Table of mean nearest-neighbour distance, density, longitudinal speed of sound and effective electron mass for crystals of space group Pmn2_1

For 10 crystals of space group Pmn2_1, the table gives the mean nearest-neighbour distance, density, longitudinal speed of sound and effective electron mass as calculated with PBEsol in the unnamed plane-wave code.

<table>
<tr><th>crystal</th><th>mean nearest-neighbour distance (Å)</th><th>density (g/cm³)</th><th>longitudinal speed of sound (km/s)</th><th>electron mass (mₑ)</th></tr>
<tr><td>CsRbPb2I6</td><td>3.285</td><td>5.408</td><td>2.0</td><td>0.5</td></tr>
<tr><td>CsRbPb2Cl6</td><td>2.931</td><td>4.466</td><td>2.5</td><td>0.8</td></tr>
<tr><td>Bi2IBrO2</td><td>2.499</td><td>7.814</td><td>2.7</td><td>0.6</td></tr>
<tr><td>In2TeS</td><td>2.627</td><td>5.888</td><td>3.0</td><td>0.2</td></tr>
<tr><td>BaCaH4</td><td>2.379</td><td>3.470</td><td>4.2</td><td>1.2</td></tr>
<tr><td>LuTaO4</td><td>1.929</td><td>5.545</td><td>5.0</td><td>1.0</td></tr>
<tr><td>RuTeSe</td><td>2.500</td><td>8.421</td><td>5.3</td><td>0.8</td></tr>
<tr><td>FePI</td><td>2.341</td><td>6.814</td><td>5.4</td><td>1.5</td></tr>
<tr><td>YTaO4</td><td>1.938</td><td>4.258</td><td>5.5</td><td>1.0</td></tr>
<tr><td>ScTaO4</td><td>1.908</td><td>4.149</td><td>5.9</td><td>0.9</td></tr>
</table>

Of all entries, ScTaO4 shows the highest longitudinal speed of sound (5.9 km/s), while CsRbPb2I6 shows the lowest longitudinal speed of sound (2.0 km/s). Where the longitudinal speed of sound is higher, the mean nearest-neighbour distance tends to be smaller. Compare RuTeSe and BaCaH4. The longitudinal speed of sound of RuTeSe is higher, 5.3 km/s against 4.2 km/s, but its mean nearest-neighbour distance is larger: 2.500 Å against 2.379 Å. Compare also FePI and LuTaO4: the longitudinal speed of sound is 5.4 km/s for FePI and 5.0 km/s for LuTaO4, so FePI has the higher longitudinal speed of sound. The mean nearest-neighbour distance, however, is larger for FePI (2.341 Å) than for LuTaO4 (1.929 Å).